### Computed band gap and electron affinity for films that contain oxygen

For 9 films that contain oxygen, we calculated the band gap and electron affinity with HSE06, using VASP, and the results are collected in the table below. Before these calculations, the structures had been relaxed with PBE.

| crystal | crystal structure | film | band gap (eV) | electron affinity (eV) |
|---|---|---|---|---|
| Cu3AgO2(0001) | R-3m | 9.2 Å | 2.10 | 4.1 |
| LaCuO2(10-10) | R-3m | 6.7 Å | 1.31 | 3.8 |
| LaBO3(010) | P2_1/m | 7.7 Å | 5.30 | 2.0 |
| Bi2SeO2(100) | I4/mmm | 7.9 Å | 2.20 | 3.2 |
| Zr3Hf2O10(100) | – | 9 Å, Hf at the surface | 4.49 | 1.6 |
| MgO(0001) | P6_3/mmc | 12.7 Å | 4.81 | 1.9 |
| Mg3ZnO4(110) | P4/mmm | 6.4 Å | 3.79 | 2.1 |
| ZrTiO4(001) | – | 8 Å, O at the surface | 3.95 | 3.3 |
| AlCuO2(11-20) | P6_3/mmc | 7.2 Å | 2.92 | 2.7 |

Crystals with a larger band gap tend to have a smaller electron affinity. Compare LaBO3(010) with Zr3Hf2O10(100). The band gap is larger for LaBO3(010) (5.30 eV against 4.49 eV), but the electron affinity of LaBO3(010) is larger (2.0 eV against 1.6 eV).

The comparison of ZrTiO4(001) with AlCuO2(11-20) departs from the tendency as well, since ZrTiO4(001) has the larger band gap, 3.95 eV compared with 2.92 eV, while its electron affinity is larger, at 3.3 eV against 2.7 eV. The 3 crystals that contain copper have a mean band gap of 2.11 eV, while the others average 4.09 eV.